Minimum direct gap, ionisation energy and mean nearest-neighbour distance computed for films with (11-20) faces

The following table reports the minimum direct gap, ionisation energy and mean nearest-neighbour distance of 13 films with (11-20) faces. All values were computed at the PBE level with the unnamed code.

```
crystal	crystal structure	film	minimum direct gap (eV)	ionisation energy (eV)	mean nearest-neighbour distance (Å)
Zn6Cd2S7O(11-20)	–	8 Å, O at the surface	1.940	6.0	2.2349
CdHgS2(11-20)	P3m1	4.2 Å	1.850	5.9	2.4716
CdPbTeS(11-20)	R3m	8.5 Å	1.831	5.3	2.6066
Pb4SeS3(11-20)	R-3m	4.3 Å	1.792	4.8	2.7458
BaSrO2(11-20)	R-3m	7.6 Å	1.770	2.9	2.4038
MgCd2O3(11-20)	P3m1	5.2 Å	1.259	5.4	2.0223
HgSnCO(11-20)	R3m	3.6 Å	0.909	5.2	2.0950
Zn2Hg2TeSe2S(11-20)	R3m	10.7 Å	0.823	5.4	2.4901
GaInAs2(11-20)	R3m	10.6 Å	0.709	4.9	2.5234
GeSn4C3(11-20)	P3m1	3.8 Å	0.635	4.8	2.1420
K4ZnP2(11-20)	R-3m	5.7 Å	0.539	2.1	2.7719
InCuO2(11-20)	R-3m	5.0 Å	0.327	4.7	1.9020
SnC(11-20)	P3m1	3.6 Å	0.327	4.0	1.8552
```

In general, a higher ionisation energy is accompanied by a larger minimum direct gap. One departure from the trend involves Zn2Hg2TeSe2S(11-20) and Pb4SeS3(11-20): Zn2Hg2TeSe2S(11-20) has the higher ionisation energy of the two (5.4 eV versus 4.8 eV) but the smaller minimum direct gap (0.823 eV versus 1.792 eV). The ionisation energy of CdPbTeS(11-20) (5.3 eV) is close to that of Zn2Hg2TeSe2S(11-20) (5.4 eV), whereas the minimum direct gap is clearly different, 1.831 eV against 0.823 eV. Separating the 4 crystals that contain cadmium from the others gives mean values of the minimum direct gap of 1.720 eV and 0.870 eV, respectively.